We calculated the ionisation energy, electron affinity and band gap of 15 films that contain oxygen with PBE+rVV10L, using VASP, and collect the results here. We took the structures as relaxed with PBEsol and did not relax them again.

| crystal | crystal structure | film | ionisation energy (eV) | electron affinity (eV) | band gap (eV) |
|---|---|---|---|---|---|
| CoSbO4(110) | Imma | 4.2 Å | 5.7 | 5.202 | 0.528 |
| Cu2O(111) | Pn-3m | 9.8 Å | 4.9 | 4.324 | 0.538 |
| GeO2(001) | rutile | 8.7 Å | 7.0 | 6.407 | 0.626 |
| ZnO(10-10) | wurtzite | 11.2 Å | 5.8 | 4.934 | 0.864 |
| Mg2ZnO3(10-10) | P-3m1 | 5.2 Å | 5.6 | 4.286 | 1.278 |
| LiInO2(100) | I4_1/amd | 6.5 Å | 5.5 | 3.614 | 1.850 |
| ScGa2InO6(10-10) | P-3m1 | 8.6 Å | 6.4 | 4.496 | 1.859 |
| Ca2SnO4(010) | Pbam | 9.7 Å | 5.2 | 2.508 | 2.685 |
| Al2O3(001) | C2/m | 21.9 Å | 6.6 | 3.734 | 2.856 |
| Li2O(111) | – | 13 Å, Li at the surface | 4.0 | 1.103 | 2.866 |
| ZrHfO4(010) | Pc | 15.1 Å | 7.1 | 3.595 | 3.485 |
| SiO2(001) | P4_32_12 | 8.8 Å | 8.1 | 4.560 | 3.530 |
| MgZr2O5(001) | Cmcm | 10.4 Å | 5.4 | 1.679 | 3.693 |
| MgGeO3(0001) | R-3 | 9.2 Å | 5.8 | 2.082 | 3.763 |
| ZrGeO4(001) | I4_1/a | 7.9 Å | 7.5 | 3.703 | 3.834 |

Crystals with a larger electron affinity mostly have a smaller band gap, though the trend is not strict. The trend does not hold for SiO2(001) and LiInO2(100). With 4.560 eV against 3.614 eV, SiO2(001) has the larger electron affinity, and still its band gap, at 3.530 eV, is larger than that of LiInO2(100), at 1.850 eV. ZrGeO4(001) and Li2O(111) also go against the tendency. The electron affinity of ZrGeO4(001) is larger (3.703 eV against 1.103 eV), but its band gap (3.834 eV) is larger than that of Li2O(111) (2.866 eV). In this table, ZrGeO4(001) has the largest band gap, at 3.834 eV, and CoSbO4(110) the smallest, at 0.528 eV. The electron affinity of LiInO2(100) (3.614 eV) is close to that of ZrHfO4(010) (3.595 eV), yet their band gap differs clearly, at 1.850 eV and 3.485 eV.